Calculated values of formation energy and mean nearest-neighbour distance are given for 6 crystals of three elements. All calculations were carried out in UPET at the PET-OMat-S level.

```
crystal	formation energy (eV/atom)	mean nearest-neighbour distance (Å)
LaMoN3 (P4mm)	-0.990	2.006
Ag2Au3Pt5 (P1)	0.018	2.806
NiAsP (Pca2_1)	-0.303	2.296
Zn3TeS2 (I-4m2)	-0.654	2.435
MoSn3S8 (R-3m)	-0.384	2.519
HfZnBi (Pmmn)	0.022	2.963
```

The formation energy and the mean nearest-neighbour distance largely increase together: the larger the mean nearest-neighbour distance, the higher the formation energy in most cases. An exception to this tendency is Zn3TeS2: its mean nearest-neighbour distance is larger than that of NiAsP (2.435 Å against 2.296 Å), yet its formation energy is lower (-0.654 eV/atom against -0.303 eV/atom). At the upper end of the range of formation energy lies HfZnBi with 0.022 eV/atom. At the lower end lies LaMoN3 with -0.990 eV/atom.